Each row is one of 9 crystals of three elements, and the columns give its mean nearest-neighbour distance and density of states near the Fermi level as calculated with RPBE using SIESTA.

| crystal | structure | mean nearest-neighbour distance (Å) | DOS within 0.2 eV of the Fermi level (states/eV per atom) |
|---|---|---|---|
| NbIrRu2 | Heusler | 2.7204 | 2.121 |
| TaRhRu2 | P4/mmm | 2.7609 | 1.024 |
| BaNi2As2 | C2/m | 2.6227 | 0.804 |
| MnFePt6 | P4/mmm | 2.7774 | 0.797 |
| TiTaC | R3m | 2.1486 | 0.706 |
| Ni3RuSn4 | R3 | 2.6866 | 0.525 |
| LaRuSi3 | I4mm | 2.5543 | 0.389 |
| Hf3NbN4 | R-3m | 2.2613 | 0.346 |
| AlWN2 | Pmm2 | 2.1437 | 0.241 |

Among these crystals, AlWN2 has the smallest mean nearest-neighbour distance (2.1437 Å) and MnFePt6 the largest (2.7774 Å). As a rule, the higher the density of states near the Fermi level, the larger the mean nearest-neighbour distance, though not without exceptions.

MnFePt6 and NbIrRu2 break the rule: NbIrRu2 has a higher density of states near the Fermi level (2.121 states/eV per atom against 0.797 states/eV per atom) and still a smaller mean nearest-neighbour distance (2.7204 Å against 2.7774 Å). TiTaC is another exception: its density of states near the Fermi level is higher than that of LaRuSi3 (0.706 states/eV per atom against 0.389 states/eV per atom), yet its mean nearest-neighbour distance is smaller (2.1486 Å against 2.5543 Å).